## Computed mean nearest-neighbour distance and density for a set of crystals that contain tin

The following table collects mean nearest-neighbour distance and density for 11 crystals that contain tin. These are calculated values, obtained with MACE-MPA-0 using MACE 0.3.16. The mean atomic mass in the table is not a result of the calculations. It follows directly from the formula.

| crystal | mean nearest-neighbour distance (Å) | density (g/cm³) | mean atomic mass (u) |
|---|---|---|---|
| AuPdSn2 (P-3m1) | 2.78 | 10.143 | 135 |
| Cu3Au3Sn5Bi (P3m1) | 2.72 | 9.945 | 132 |
| Hf3SnO8 (Immm) | 2.10 | 8.496 | 65 |
| LaGeSn (I-4m2) | 2.88 | 6.634 | 110 |
| RuSnAs2 (R3m) | 2.47 | 6.492 | 92 |
| BaFeSn2O6 (P4/mmm) | 2.20 | 6.318 | 53 |
| SnPb2S4 (Ama2) | 2.56 | 5.670 | 94 |
| Ge5Sn2C (P3m1) | 2.40 | 5.448 | 77 |
| TiSi2SnO8 (Immm) | 1.84 | 4.984 | 29 |
| Si2Ge3Sn (Imm2) | 2.45 | 4.559 | 65 |
| Na2SnSbCO7 (P2_1/m) | 1.82 | 3.656 | 34 |

There is a tendency in the table for the density to be higher where the mean atomic mass is higher. An exception is SnPb2S4. Its mean atomic mass (94 u) is higher than that of Hf3SnO8 (65 u), while its density (5.670 g/cm³) is lower than that of Hf3SnO8 (8.496 g/cm³). SnPb2S4 is less dense than Hf3SnO8 even though its atoms are heavier. The explanation lies in the volume per atom, which is 27.67 Å³ for SnPb2S4 and 12.74 Å³ for Hf3SnO8. Density is the mean atomic mass divided by this volume, so the extra room more than offsets the extra mass. Ge5Sn2C and BaFeSn2O6 also go against the tendency. Ge5Sn2C has the higher mean atomic mass of the two, 77 u compared with 53 u, but its density of 5.448 g/cm³ is lower than the 6.318 g/cm³ of BaFeSn2O6. The volume per atom of Ge5Sn2C is 23.34 Å³, while that of BaFeSn2O6 is 13.84 Å³. Because density is mean atomic mass over volume per atom, this larger volume is what makes Ge5Sn2C the less dense of the two, despite its heavier atoms. Of all the crystals listed, AuPdSn2 has the highest density, at 10.143 g/cm³. The lowest density belongs to Na2SnSbCO7, at 3.656 g/cm³.